A worked example: maximum zone-centre phonon frequency without LO shift, c-axis lattice thermal conductivity at 300 K and mean nearest-neighbour distance in crystals of space group P4_2/mnm

Here we look at 8 crystals of space group P4_2/mnm. For each one, the maximum zone-centre phonon frequency without LO shift, c-axis lattice thermal conductivity at 300 K and mean nearest-neighbour distance were computed with PBEsol, using the unnamed plane-wave code, and the results are collected in the table.

| crystal | max. phonon at Γ, no LO shift (cm⁻¹) | c-axis lattice thermal conductivity at 300 K (W/(m K)) | mean nearest-neighbour distance (Å) |
|---|---|---|---|
| MgTe | 273.1 | 3.7 | 2.7721 |
| Ga3Os | 307.4 | 5.3 | 2.4497 |
| MgSe | 309.0 | 7.7 | 2.5523 |
| Ga3Ru | 316.2 | 5.2 | 2.4405 |
| Ga3Fe | 345.6 | 5.8 | 2.3488 |
| MgS | 363.8 | 17.5 | 2.4279 |
| MgO | 602.9 | 83.3 | 1.9557 |
| GaN | 729.9 | 165.7 | 1.9170 |

There is a tendency here, though not a strict law. A higher maximum zone-centre phonon frequency without LO shift generally goes with a smaller mean nearest-neighbour distance. Not every pair follows this rule. MgSe has a higher maximum zone-centre phonon frequency without LO shift than Ga3Os (309.0 cm⁻¹ against 307.4 cm⁻¹), yet its mean nearest-neighbour distance is larger: 2.5523 Å against 2.4497 Å. The highest maximum zone-centre phonon frequency without LO shift belongs to GaN (729.9 cm⁻¹), the lowest to MgTe (273.1 cm⁻¹).